Surface energy and mean nearest-neighbour distance of films with (110) faces that contain silicon

We look at the surface energy and mean nearest-neighbour distance of 13 films with (110) faces that contain silicon. The numbers are calculated, not measured. The method is PET-MAD-S 1.6, and the program is UPET 0.3.1.

```
crystal        crystal structure    film  surface energy (J/m²)  mean nearest-neighbour distance (Å)
Cs2SiF6(110)               Fm-3m  12.5 Å                    0.2                                2.001
K2SiF6(110)                Fm-3m   5.7 Å                    0.2                                1.917
SiGeO4(110)               C222_1  15.2 Å                    1.1                                1.637
SiO2(110)                 rutile  12.0 Å                    1.3                                1.724
HfSiO4(110)             I4_1/amd   4.7 Å                    1.5                                1.720
BSi2As(110)                I-42d   9.0 Å                    1.6                                2.048
Ti2ZnSi(110)                Pmmm   8.9 Å                    1.8                                2.674
WMoSi3Ge(110)               P4mm   9.1 Å                    2.0                                2.541
TiTaSi4(110)                F222   4.1 Å                    2.1                                2.470
MoSi2(110)                I4/mmm  11.3 Å                    2.2                                2.539
WSi2(110)                 I4/mmm  13.7 Å                    2.2                                2.544
W2MoSi6(110)                Fmmm   5.9 Å                    2.5                                2.432
TiRu2Si(110)             Heusler  18.9 Å                    2.7                                2.542
```

Crystals with a higher surface energy mostly have a larger mean nearest-neighbour distance as well. This is a tendency, not a strict rule. An exception appears with W2MoSi6(110) and Ti2ZnSi(110). Of the two, W2MoSi6(110) has the higher surface energy: 2.5 J/m² versus 1.8 J/m². Its mean nearest-neighbour distance, however, is smaller: 2.432 Å versus 2.674 Å.